Calculated minimum direct gaps for crystals that contain gallium

The table below lists the minimum direct gaps of 9 crystals that contain gallium, calculated with AM05 in VASP 6.6.1. The structures used here come from an earlier relaxation with r2SCAN. The mean atomic mass needs no calculation, since the formula alone fixes it.

| crystal | structure | minimum direct gap (eV) | mean atomic mass (u) |
|---|---|---|---|
| AlGa2SbAs2 | Cm | 0.549 | 73.0 |
| Ga2HgSe4 | I-4 | 0.980 | 93.7 |
| Ga2O3 | R-3c | 3.036 | 37.5 |
| Ga2O3 | C2/m | 2.394 | 37.5 |
| Al2GaB3N6 | P3m1 | 3.732 | 20.0 |
| AlGa2In2P5 | R3m | 0.896 | 55.1 |
| AlGaCdTe2S2 | C2 | 1.227 | 75.5 |
| TaNbGa2O8 | P2 | 3.298 | 45.1 |
| Ga3AsP2 | P-4m2 | 1.301 | 57.7 |

In general, where the minimum direct gap is larger, the mean atomic mass is lower, with some exceptions. Ga2HgSe4 does not fit this tendency. Its minimum direct gap is larger than that of AlGa2SbAs2 (0.980 eV against 0.549 eV), yet its mean atomic mass is higher (93.7 u against 73.0 u). For the 3 crystals that contain oxygen, the mean minimum direct gap is 2.909 eV, while the other crystals average 1.448 eV. Looking at the minimum direct gap, AlGa2SbAs2 is at the low end of the table with 0.549 eV and Al2GaB3N6 at the high end with 3.732 eV.